### Maximum zone-centre phonon frequency without LO shift, Young's modulus and elastic constant C11 of crystals of space group R-3m

For 9 crystals of space group R-3m, the maximum zone-centre phonon frequency without LO shift, Young's modulus and elastic constant C11 were calculated with SevenNet-l3i5. The calculations were done in SevenNet. The table shows the results.

| crystal | max. phonon at Γ, no LO shift (cm⁻¹) | Young's modulus (GPa) | C11 (GPa) |
|---|---|---|---|
| Li6SeC | 547 | 45 | 91.1 |
| TiMoN2 | 468 | 195 | 451.9 |
| LiScF4 | 492 | 75 | 138.5 |
| Ta4VC5 | 655 | 410 | 529.2 |
| Li4In2SnPb | 245 | 24 | 42.8 |
| FeCoNi2 | 327 | 219 | 273.1 |
| ZrGeN2 | 476 | 75 | 319.5 |
| KBiF4 | 418 | 53 | 80.4 |
| FeNi4Pt2 | 279 | 185 | 372.4 |

- The highest Young's modulus in the table belongs to Ta4VC5 (410 GPa). The lowest Young's modulus belongs to Li4In2SnPb (24 GPa).
- Crystals with a higher Young's modulus tend to have a higher elastic constant C11 as well. This is a general trend and not a strict rule.
- One exception can be seen when FeCoNi2 is compared with FeNi4Pt2. FeCoNi2 has the higher Young's modulus, 219 GPa against 185 GPa. But its elastic constant C11 is lower, 273.1 GPa against 372.4 GPa.
- Of the crystals in the table, 3 contain lithium. Their mean Young's modulus is 48 GPa. The mean Young's modulus of all others is 190 GPa.